I calculated the minimum direct gap and surface energy for 10 films with (110) faces that contain oxygen with PBEsol, using the unnamed plane-wave code, and list the results below.

| crystal | crystal structure | film | minimum direct gap (eV) | surface energy (J/m²) |
|---|---|---|---|---|
| HfO2(110) | Pca2_1 | 10.9 Å | 4.003 | 1.6 |
| HfSiO4(110) | I4_1/amd | 11.6 Å | 4.577 | 1.4 |
| ZrO2(110) | P2_1/c | 10.9 Å | 3.749 | 1.4 |
| YTaO4(110) | C2/c | 9.5 Å | 3.871 | 1.1 |
| TaGaO4(110) | I4_1/amd | 6.8 Å | 3.144 | 1.0 |
| LaTaO4(110) | Cmc2_1 | 7.6 Å | 3.924 | 1.0 |
| ZrTiO4(110) | C2/m | 7.4 Å | 3.384 | 0.7 |
| Ca3CdO4(110) | P4/mmm | 4.8 Å | 2.189 | 0.7 |
| Ti3Pb2O8(110) | C2/m | 5.3 Å | 2.735 | 0.6 |
| WSiO4(110) | I4_1md | 8.7 Å | 0.344 | 0.6 |

Crystals with a higher surface energy mostly have a larger minimum direct gap as well. The tendency does not hold for ZrO2(110) and LaTaO4(110). Although ZrO2(110) has the higher surface energy, 1.4 J/m² compared with 1.0 J/m², its minimum direct gap of 3.749 eV is smaller than the 3.924 eV of LaTaO4(110).